# Results for crystals of two elements: minimum direct gaps

For this report I calculated the minimum direct gaps of 11 crystals of two elements with AM05, using Elk, and the results are collected in the table. Before these calculations, I had relaxed the crystal structures with PBE. The column with the mean atomic mass only depends on the formula, so it is not a calculated result.

| crystal | mean atomic mass (u) | minimum direct gap (eV) |
|---|---|---|
| HgTe (P3_221) | 164.09 | 0.71 |
| SnC (P6_3mc) | 65.36 | 0.77 |
| PtO2 (Pnnm) | 75.69 | 0.78 |
| HfC (P6_3mc) | 95.25 | 0.82 |
| ZrS2 (P4_2/nmc) | 51.78 | 0.84 |
| La2O3 (P6/mmm) | 65.16 | 2.07 |
| ZrO2 (fluorite) | 41.07 | 3.69 |
| La2O3 (P-3m1) | 65.16 | 3.96 |
| ZrO2 (P4_2/nmc) | 41.07 | 4.07 |
| Y2O3 (P-3m1) | 45.16 | 4.38 |
| LuF3 (P-3m1) | 57.99 | 7.10 |

Of all the crystals in the table, LuF3 has the largest minimum direct gap (7.10 eV) and HgTe the smallest (0.71 eV). As far as I can see, the mean atomic mass tends to be lower where the minimum direct gap is larger, with some exceptions. I noticed at least one case that does not fit. With 7.10 eV, the minimum direct gap of LuF3 is larger than the 3.69 eV of ZrO2 (fluorite), but the mean atomic mass of LuF3 is higher, at 57.99 u against 41.07 u.